# The formation energy and volume per atom of crystals of three elements

The table below collects the formation energy and volume per atom of 18 crystals of three elements, all of them calculated with revTPSS in VASP.

```
crystal,structure,formation energy (eV/atom),volume per atom (Å³)
K3SbBr6,Fm-3m,-1.350,41.4
Hg2TeSe,P3m1,-0.109,32.8
Si3Ge4Sn3,R3m,0.109,25.5
Ge8Pb3C,Pm,0.367,24.8
PdPtS2,I4_122,-0.241,18.6
ScCdAg2,Heusler,-0.256,18.5
TiGe2O6,C222,-2.048,17.8
ScInN2,P3m1,-0.762,15.2
Si2GeC,Pmn2_1,0.108,14.7
ThGeO4,I4_1/amd,-2.816,14.5
Ag3AsO4,P-43n,-0.524,14.5
Ti2WSi2,P4/mbm,-0.761,14.4
TiGe2O6,C2/c,-2.104,13.0
ScAlN2,P3m1,-1.437,12.5
Mg3SO2,P-3m1,-2.171,12.0
HfNbC2,P4/mmm,-0.926,11.7
HfSiO4,I4_1/amd,-3.234,10.8
Si3GeO8,C2/m,-2.466,8.3
```

Of the crystals listed, K3SbBr6 has the largest volume per atom, 41.4 Å³, and Si3GeO8 the smallest, at 8.3 Å³. Comparing the volume per atom with the formation energy, one finds that the two mostly rise together, a larger volume per atom going with a higher formation energy in most of the table. The tendency does not hold everywhere. Compared with Si2GeC, K3SbBr6 has the larger volume per atom (41.4 Å³ against 14.7 Å³) but a formation energy that is lower, -1.350 eV/atom against 0.108 eV/atom. ThGeO4 and Ti2WSi2 have nearly the same volume per atom, 14.5 Å³ and 14.4 Å³, but their formation energies differ clearly, at -2.816 eV/atom and -0.761 eV/atom.